On the mean nearest-neighbour distance, maximum zone-centre phonon frequency without LO shift and minimum optical phonon frequency of crystals that contain antimony

Calculations with SevenNet-l3i5 in SevenNet gave the mean nearest-neighbour distance, maximum zone-centre phonon frequency without LO shift and minimum optical phonon frequency of 12 crystals that contain antimony, which are collected in the table below.

```
crystal    structure  mean nearest-neighbour distance (Å)  max. phonon at Γ, no LO shift (cm⁻¹)  min. optical phonon at Γ (cm⁻¹)
Ta3SbSe10       Pmm2                               2.5566                                 258.7                          −137.14
Ga4SbAs2P        R3m                               2.4637                                 319.5                            43.64
CsLaSb2O7     P4/mmm                               2.1536                                 803.8                            42.92
GaBSbAs         P3m1                               2.2826                                 661.2                            57.15
Li4YSbO6          C2                               2.0655                                 671.0                            56.17
AlIn2SbN4        I-4                               2.0350                                 615.9                           114.37
YSbTeSe          R3m                               3.0109                                 163.5                            36.61
K2NbSbO6       Fm-3m                               2.1824                                 821.4                           130.56
FeOsSb3As         Pm                               2.4959                                 269.6                            69.62
AlInSbP         Pmm2                               2.5473                                 364.9                            77.40
ScPb2SbO6      Fm-3m                               2.1868                                 764.2                          −124.63
LaAl2SbO6      I-42m                               2.0262                                 714.9                          −178.46
```

On the whole, where the mean nearest-neighbour distance was larger, the maximum zone-centre phonon frequency without LO shift was lower. Compared with AlIn2SbN4, ScPb2SbO6 had a larger mean nearest-neighbour distance, 2.1868 Å against 2.0350 Å, and yet a higher maximum zone-centre phonon frequency without LO shift, 764.2 cm⁻¹ against 615.9 cm⁻¹, contrary to the tendency. Of the crystals in the table, YSbTeSe had the largest mean nearest-neighbour distance, at 3.0109 Å, and LaAl2SbO6 the smallest, at 2.0262 Å. Negative entries in the phonon table marked imaginary frequencies. Where one appeared, the structure was not stable in the form that had been computed.